### Lattice parameter c and mean nearest-neighbour distance for a set of crystals of space group Pnnm

This table lists the lattice parameter c and mean nearest-neighbour distance of 16 crystals of space group Pnnm. All values were calculated with LDA in VASP.

| crystal | c (Å) | mean nearest-neighbour distance (Å) |
|---|---|---|
| WMoN2 | 2.82 | 2.155 |
| FeS2 | 3.33 | 2.181 |
| Hf2CN | 3.15 | 2.253 |
| OsP2 | 2.91 | 2.271 |
| FeAs2 | 2.83 | 2.314 |
| RuAs2 | 2.95 | 2.423 |
| SiSn | 4.22 | 2.454 |
| PtGe2 | 2.91 | 2.490 |
| FeTe2 | 3.81 | 2.499 |
| CoSb2 | 3.34 | 2.500 |
| FeSb2 | 3.10 | 2.510 |
| CrSb2 | 3.12 | 2.631 |
| CuAuSn2 | 4.27 | 2.648 |
| PtSn2 | 3.39 | 2.658 |
| In4Se3 | 4.10 | 2.697 |
| CaI2 | 4.46 | 3.048 |

Across the table, a larger mean nearest-neighbour distance tends to go with a larger lattice parameter c. Compare PtGe2 with FeS2. Although PtGe2 has the larger mean nearest-neighbour distance (2.490 Å, against 2.181 Å), its lattice parameter c of 2.91 Å is smaller than the 3.33 Å of FeS2.

CrSb2 and SiSn also go against the tendency. The mean nearest-neighbour distance of CrSb2 is 2.631 Å and that of SiSn is 2.454 Å, while their lattice parameters c are 3.12 Å and 4.22 Å, so the lattice parameter c of CrSb2 is smaller. Compare PtGe2 and FeTe2. Their mean nearest-neighbour distances, 2.490 Å and 2.499 Å, are close, while their lattice parameters c are not: 2.91 Å for PtGe2, 3.81 Å for FeTe2.